For 12 scandium vacancies, we calculated the maximum shift of a host atom, outward shift of the neighbours and defect formation energy with PBEsol, using the unnamed code. The results are collected in the table that follows.

```json
[
  {"crystal": "Sc2Si2O7", "crystal structure": "C2/m", "defect": "Sc vacancy, cell of 32 atoms", "max. shift of a host atom (Å)": 0.7, "mean outward shift of neighbours (Å)": 0.4, "defect formation energy (eV)": 14.4},
  {"crystal": "YSc2InN4", "crystal structure": "I-4m2", "defect": "Sc vacancy (site 1 of 2), −0.75% biaxial strain in the (001) plane, cell of 39 atoms", "max. shift of a host atom (Å)": 0.2, "mean outward shift of neighbours (Å)": 0.2, "defect formation energy (eV)": 8.8},
  {"crystal": "ScAlO3", "crystal structure": "R3c", "defect": "Sc vacancy, cell of 39 atoms", "max. shift of a host atom (Å)": 0.2, "mean outward shift of neighbours (Å)": 0.2, "defect formation energy (eV)": 13.1},
  {"crystal": "ScInN2", "crystal structure": "P4/mmm", "defect": "Sc vacancy, cell of 31 atoms", "max. shift of a host atom (Å)": 0.2, "mean outward shift of neighbours (Å)": 0.1, "defect formation energy (eV)": 8.9},
  {"crystal": "ScC", "crystal structure": "rock salt", "defect": "Sc vacancy, cell of 53 atoms", "max. shift of a host atom (Å)": 0.1, "mean outward shift of neighbours (Å)": 0.1, "defect formation energy (eV)": 7.9},
  {"crystal": "Sc3InN4", "crystal structure": "R-3m", "defect": "Sc vacancy (site 1 of 2), cell of 31 atoms", "max. shift of a host atom (Å)": 0.1, "mean outward shift of neighbours (Å)": 0.1, "defect formation energy (eV)": 9.8},
  {"crystal": "LaSc2S4I", "crystal structure": "P4/mmm", "defect": "Sc vacancy, cell of 31 atoms", "max. shift of a host atom (Å)": 0.1, "mean outward shift of neighbours (Å)": 0.1, "defect formation energy (eV)": 7.4},
  {"crystal": "Sc3AlCu2", "crystal structure": "P4/mmm", "defect": "Sc vacancy (8-fold site), cell of 23 atoms", "max. shift of a host atom (Å)": 0.9, "mean outward shift of neighbours (Å)": 0.0, "defect formation energy (eV)": 2.2},
  {"crystal": "ScAgSn", "crystal structure": "P-62m", "defect": "Sc vacancy, cell of 26 atoms", "max. shift of a host atom (Å)": 0.3, "mean outward shift of neighbours (Å)": 0.0, "defect formation energy (eV)": 2.7},
  {"crystal": "LaScPd6", "crystal structure": "P4/mmm", "defect": "Sc vacancy, cell of 31 atoms", "max. shift of a host atom (Å)": 0.1, "mean outward shift of neighbours (Å)": 0.0, "defect formation energy (eV)": 5.4},
  {"crystal": "Sc4Ir7Si6", "crystal structure": "Im-3m", "defect": "Sc vacancy, cell of 33 atoms", "max. shift of a host atom (Å)": 0.1, "mean outward shift of neighbours (Å)": -0.1, "defect formation energy (eV)": 4.6},
  {"crystal": "Sc6GaTe2", "crystal structure": "P-62m", "defect": "Sc vacancy (12-fold site), cell of 26 atoms", "max. shift of a host atom (Å)": 1.0, "mean outward shift of neighbours (Å)": -0.1, "defect formation energy (eV)": 1.5}
]
```

Crystals with a larger outward shift of the neighbours tend to have a higher defect formation energy as well. The tendency does not hold everywhere. Compared with the Sc vacancy in Sc3InN4, the Sc vacancy in YSc2InN4 has a larger outward shift of the neighbours (0.2 Å against 0.1 Å) but a lower defect formation energy (8.8 eV against 9.8 eV). Of all the crystals in the table, the Sc vacancy in Sc2Si2O7 has the highest defect formation energy, at 14.4 eV, and the Sc vacancy in Sc6GaTe2 has the lowest, at 1.5 eV.

Each defect here is neutral, and its energy is defined with respect to the pure elements, with which atoms are exchanged.